Crystals that contain tungsten: calculated volume per atom and minimum direct gap

For 9 crystals that contain tungsten, the volume per atom and minimum direct gap were calculated with r2SCAN+rVV10, using VASP 6.6.1. The results are given in the table below.

```
crystal   structure  volume per atom (Å³)  minimum direct gap (eV)
WTe2            R3m                  25.9                    1.168
W2MoO6         P3m1                  11.3                    1.359
WTeSe           R3m                  23.1                    1.470
WSe2       P6_3/mmc                  20.7                    1.609
WSe2            R3m                  20.7                    1.689
ZrWO5          I4mm                  19.5                    1.819
WS2             R3m                  18.1                    1.989
WCl6          Im-3m                  34.0                    2.281
ZnWPb2O6      Fm-3m                  12.6                    3.121
```

Of all crystals listed, WCl6 has the largest volume per atom (34.0 Å³), while W2MoO6 has the smallest (11.3 Å³). There is no clear tendency linking the volume per atom to the minimum direct gap here.